### Calculated minimum direct gap and effective electron mass of crystals with the spinel structure

Listed here are 11 crystals with the spinel structure together with their minimum direct gap and effective electron mass. The calculations used r2SCAN as implemented in GPAW.

```
crystal   minimum direct gap (eV)  electron mass (mₑ)
CaCo2S4                       1.3               0.617
CaCo2Se4                      1.1               0.479
MnGa2O4                       1.6               0.282
Y2CdSe4                       1.1               0.201
ZnAl2O4                       4.8               0.370
MnAl2O4                       3.1               0.383
MgAl2O4                       6.2               0.390
MgAl2Se4                      2.3               0.355
Ga2CdS4                       2.1               0.293
CaCo2O4                       1.8               1.291
CaY2Se4                       2.6               0.507
```

CaCo2O4 and Y2CdSe4 mark the two ends of the range in effective electron mass, with 1.291 mₑ and 0.201 mₑ. In this table, effective electron mass and minimum direct gap show no clear relation. MnAl2O4 and MgAl2O4 match closely in effective electron mass (0.383 mₑ, 0.390 mₑ) and still differ clearly in minimum direct gap (3.1 eV, 6.2 eV). For the 3 entries that contain cobalt, the mean effective electron mass comes to 0.796 mₑ, while the rest come to 0.348 mₑ.